I run PBEsol calculations in VASP for 8 crystals that contain lead, and the table shows the resulting bulk modulus, elastic constant C13 and electronic permittivity.

| crystal | bulk modulus (GPa) | C13 (GPa) | electronic relative permittivity |
|---|---|---|---|
| TiSnPb2O6 (P4/mmm) | 175.8 | 112.29 | 7.219 |
| PbTiO3 (P4mm) | 81.1 | 75.05 | 7.189 |
| Ti2SnPbO6 (P4mm) | 72.5 | 66.00 | 6.926 |
| BaHf2PbO6 (P4/mmm) | 177.2 | 89.54 | 5.559 |
| PbBrF (P4/nmm) | 48.0 | 39.45 | 5.551 |
| SrSn2PbO6 (P4/mmm) | 159.7 | 89.70 | 5.154 |
| PbSb2O6 (P-31m) | 102.3 | 60.21 | 4.514 |
| BaPbF6 (R-3m) | 51.8 | 28.29 | 2.706 |

I see a tendency for the bulk modulus to be higher in crystals whose elastic constant C13 is higher. Against this tendency, TiSnPb2O6 has a higher elastic constant C13 than BaHf2PbO6 (112.29 GPa against 89.54 GPa) and yet a lower bulk modulus (175.8 GPa against 177.2 GPa).